## Table of band gaps for crystals of space group Pmm2

For 11 crystals of space group Pmm2, the band gaps were calculated with r2SCAN using VASP, and the results are collected below. All calculations used structures relaxed beforehand with PBE. The listed mean atomic mass derives from composition alone, not from the calculations.

| crystal | mean atomic mass (u) | band gap (eV) |
|---|---|---|
| AlGaSbP | 62.4 | 0.50 |
| Al4NiCu2Pt | 61.1 | 0.00 |
| CuAg5Sn2 | 105.0 | 0.00 |
| LiAgSiO3 | 31.8 | 1.45 |
| Al3GaAsP3 | 39.8 | 1.76 |
| Cs2Pb2I3Cl3 | 116.7 | 2.26 |
| AlGaIn2As4 | 78.3 | 0.46 |
| Si5Ge8Sn3 | 67.3 | 0.16 |
| LiNbSO | 37.0 | 0.00 |
| AlSbAsP | 63.7 | 0.00 |
| VRe3P4 | 91.7 | 0.00 |

Within these crystals, the mean atomic mass gives little guide to the band gap.